**Table of effective electron mass, volume per atom and longitudinal speed of sound for a set of crystals of four elements**

This table brings together the effective electron mass, volume per atom and longitudinal speed of sound of 8 crystals of four elements. The numbers come from calculations with PBE+D3 in SIESTA.

```
crystal     structure  electron mass (mₑ)  volume per atom (Å³)  longitudinal speed of sound (km/s)
K2Ag2TeSe        P4mm                0.15                28.315                                 2.8
K4ZnAsP           R3m                0.24                35.070                                 3.5
MgZnAl4O8       F-43m                0.35                 9.698                                 8.8
In2Ag3BiO6       C2/m                0.91                16.445                                 4.3
Li2Ag2TeSe       P4mm                0.08                19.954                                 3.0
AlGa2InO6          R3                0.23                10.379                                 7.2
Rb2CaMgF6       Fm-3m                0.49                15.982                                 5.3
Mg2CdHg2S5      I-4m2                0.15                24.568                                 4.0
```

The longitudinal speed of sound spans from 2.8 km/s for K2Ag2TeSe up to 8.8 km/s for MgZnAl4O8. Sorting the table by volume per atom shows that the longitudinal speed of sound mostly goes the other way, so a larger volume per atom tends to go with a lower longitudinal speed of sound. An exception to this trend shows up with K4ZnAsP and K2Ag2TeSe. Although K4ZnAsP has the larger volume per atom of the two (35.070 Å³ against 28.315 Å³), its longitudinal speed of sound is higher, at 3.5 km/s against 2.8 km/s. For the 3 entries that contain oxygen, the mean longitudinal speed of sound comes to 6.8 km/s, while the remaining crystals average 3.7 km/s.